The mean nearest-neighbour distance and density of states near the Fermi level given below for 11 crystals that contain lead were obtained from LDA calculations performed with VASP. Calculations of this kind do not show whether all of these crystals can be made, and some of them exist only on paper.

<table>
<tr><th>crystal</th><th>mean nearest-neighbour distance (Å)</th><th>DOS within 0.2 eV of the Fermi level (states/eV per atom)</th></tr>
<tr><td>CaPbH4 (P-6m2)</td><td>2.271</td><td>0.059</td></tr>
<tr><td>BePbSeS (Pmm2)</td><td>2.329</td><td>0.095</td></tr>
<tr><td>Mg2PbBiBr3 (P4/mmm)</td><td>2.902</td><td>0.146</td></tr>
<tr><td>Si5Pb (P3m1)</td><td>2.385</td><td>0.182</td></tr>
<tr><td>CaCdPb (P-62m)</td><td>3.029</td><td>0.190</td></tr>
<tr><td>GeSn2Pb2 (Imm2)</td><td>2.769</td><td>0.195</td></tr>
<tr><td>Ge3SnPb4 (Pmm2)</td><td>2.700</td><td>0.208</td></tr>
<tr><td>TiNbPb2O6 (P4/mmm)</td><td>2.114</td><td>0.229</td></tr>
<tr><td>TiCrPb2O6 (P4/mmm)</td><td>2.062</td><td>0.307</td></tr>
<tr><td>CaPb3 (Cu3Au type)</td><td>3.396</td><td>0.345</td></tr>
<tr><td>LaAlPb (I4_1md)</td><td>2.896</td><td>0.376</td></tr>
</table>

For the crystals considered here, knowing the mean nearest-neighbour distance gives little indication of the density of states near the Fermi level. Mg2PbBiBr3 (2.902 Å) and LaAlPb (2.896 Å) differ little in mean nearest-neighbour distance. Their densities of states near the Fermi level, 0.146 states/eV per atom and 0.376 states/eV per atom, are however clearly distinct. The values of density of states near the Fermi level span the interval between 0.059 states/eV per atom, for CaPbH4, and 0.376 states/eV per atom, for LaAlPb.